Listed below are 18 antimony-doped crystals that contain silicon together with their change in volume per atom, distance to the site's neighbours and density of states near the Fermi level, as calculated with PBEsol in the unnamed code.

```
crystal,crystal structure,defect,change in volume (%),mean distance to neighbours (Å),DOS within 0.4 eV of the Fermi level (states/eV per atom)
Si4GeC3,Amm2,"Sb-doped, cell of 32 atoms",1.0,2.407,0.11
Si4GeSn2C5,Cm,"Sb-doped, cell of 36 atoms",2.8,2.164,0.13
SiGe4Sn5,R3m,"Sb-doped, cell of 30 atoms",0.7,2.818,0.15
Si5Ge5Pb2,P3m1,"Sb-doped, cell of 36 atoms",0.0,2.540,0.17
PtIrSi2,P2_1/m,"Sb-doped, cell of 32 atoms",2.1,2.618,0.17
Si3Ge4C3,R3m,"Sb-doped, cell of 30 atoms",4.8,2.359,0.18
Pd2Si,P-62m,"Sb-doped, cell of 27 atoms",2.4,2.699,0.19
W5Si6Ge4,Cm,"Sb-doped, cell of 30 atoms",1.8,2.728,0.20
Pt2MoSi3,Pmc2_1,"Sb-doped, cell of 24 atoms",2.7,2.710,0.24
PdPt3Si4,Pm,"Sb-doped, cell of 32 atoms",2.4,2.741,0.27
Ta5Si3,I4/mcm,"Sb-doped, cell of 32 atoms",1.6,2.844,0.39
Zr2Ti2Si3Ge,Pm,"Sb-doped, cell of 32 atoms",1.9,2.799,0.45
TiSi,Pnma,"Sb-doped, cell of 32 atoms",2.8,2.765,0.48
Zr5Si3,P6_3/mcm,"Sb-doped, cell of 48 atoms",0.9,2.975,0.53
TiFe4Si3,P4/mmm,"Sb-doped, cell of 32 atoms",2.8,2.459,0.58
Ti2SiGe,P2/m,"Sb-doped, +1.5% biaxial strain in the (001) plane, cell of 24 atoms",1.6,2.887,0.66
Y5Si3,P6_3/mcm,"Sb-doped, cell of 32 atoms",0.9,3.232,0.69
Nb3Si,Pm-3n,"Sb-doped, cell of 32 atoms",1.5,2.913,1.04
```

The density of states near the Fermi level is highest for Sb-doped Nb3Si (1.04 states/eV per atom) and lowest for Sb-doped Si4GeC3 (0.11 states/eV per atom). Crystals with a larger distance to the site's neighbours mostly show a higher density of states near the Fermi level too, even if a few do not follow this pattern. One exception is Sb-doped SiGe4Sn5: its distance to the site's neighbours of 2.818 Å is larger than that of Sb-doped TiFe4Si3 (2.459 Å), but its density of states near the Fermi level, 0.15 states/eV per atom, is lower than the 0.58 states/eV per atom of Sb-doped TiFe4Si3. It is instructive to look at Sb-doped Ti2SiGe and Sb-doped Nb3Si. Their distance to the site's neighbours hardly differs (2.887 Å, 2.913 Å), but the density of states near the Fermi level of Sb-doped Ti2SiGe is 0.66 states/eV per atom and that of Sb-doped Nb3Si is 1.04 states/eV per atom.